## Crystals that contain hydrogen: band gaps

The following band gaps of 10 crystals that contain hydrogen come from calculations I ran in the unnamed code with PBEsol. The mean atomic mass is not a calculated result but follows directly from the formula.

```
crystal   structure  mean atomic mass (u)  band gap (eV)
Ca3SnH2        Cmcm                  40.2           0.06
AlOOH          Pnma                  15.0           5.87
LiLa2HO3       Immm                  47.7           1.81
KMgH3         Pm-3m                  13.3           2.36
NaOH           Pbcm                  13.3           3.41
Na3HSe        Pm-3m                  29.8           2.82
HfH2         I4/mmm                  60.2           0.00
V2H            C2/m                  34.3           0.00
Sr2RuH6       Fm-3m                  31.4           2.13
SbH2       fluorite                  41.3           0.00
```

Mean band gap: 3.70 eV for the 3 crystals that contain oxygen, 1.05 eV for the rest. On the whole, the band gap falls as the mean atomic mass rises, though not for every pair. The tendency does not hold for LiLa2HO3 and V2H. Although LiLa2HO3 has the higher mean atomic mass, 47.7 u compared with 34.3 u, its band gap of 1.81 eV is larger than the 0.00 eV of V2H.